Calculated volume per atom and density of crystals of space group P2/m

PBE calculations in VASP gave the volume per atom and density listed here for 8 crystals of space group P2/m. Mean atomic mass comes from the formula, not from the calculations.

```
crystal  volume per atom (Å³)  density (g/cm³)  mean atomic mass (u)
MgH2                     14.1            1.032                   8.8
SiSn4                    26.6            6.289                 100.6
SnH                      18.6            5.341                  59.9
TiAl5                    16.4            3.081                  30.5
CaB2                     12.2            2.794                  20.6
Ga2SiS                   27.2            3.045                  49.9
BP2                      14.0            2.868                  24.3
BaHgI4                   50.8            4.605                 140.9
```

The mean atomic mass mostly rises with the volume per atom: a larger volume per atom tends to come with a higher mean atomic mass. The trend fails for MgH2 against CaB2. With the larger volume per atom (14.1 Å³ against 12.2 Å³), MgH2 has the lower mean atomic mass (8.8 u against 20.6 u).